Computed elastic constant C11, mean nearest-neighbour distance, bulk modulus and Poisson's ratio for a set of crystals of two elements

Listed below are 6 crystals of two elements together with their elastic constant C11, mean nearest-neighbour distance, bulk modulus and Poisson's ratio. Each value comes from a calculation with PBE in CP2K 2026.2.

| crystal | structure | C11 (GPa) | mean nearest-neighbour distance (Å) | bulk modulus (GPa) | Poisson's ratio |
|---|---|---|---|---|---|
| HgS | zinc blende | 61 | 2.5999 | 50.71 | 0.362 |
| Mg7Nb | Fm-3m | 66 | 3.1332 | 47.70 | 0.253 |
| SnSe | rock salt | 125 | 3.0439 | 49.05 | 0.238 |
| Si5Sn | P3m1 | 150 | 2.4012 | 73.16 | 0.216 |
| TiAl3 | Cu3Au type | 187 | 2.8135 | 106.25 | 0.231 |
| TaN | NiAs type | 657 | 2.2321 | 338.11 | 0.229 |

In most cases, a larger mean nearest-neighbour distance goes together with a lower bulk modulus. Compare TiAl3 and HgS: the mean nearest-neighbour distance is larger for TiAl3 (2.8135 Å as opposed to 2.5999 Å), yet the bulk modulus of TiAl3 is higher, at 106.25 GPa against 50.71 GPa. At the upper end of the mean nearest-neighbour distance values is Mg7Nb, with 3.1332 Å. At the lower end is TaN, with 2.2321 Å.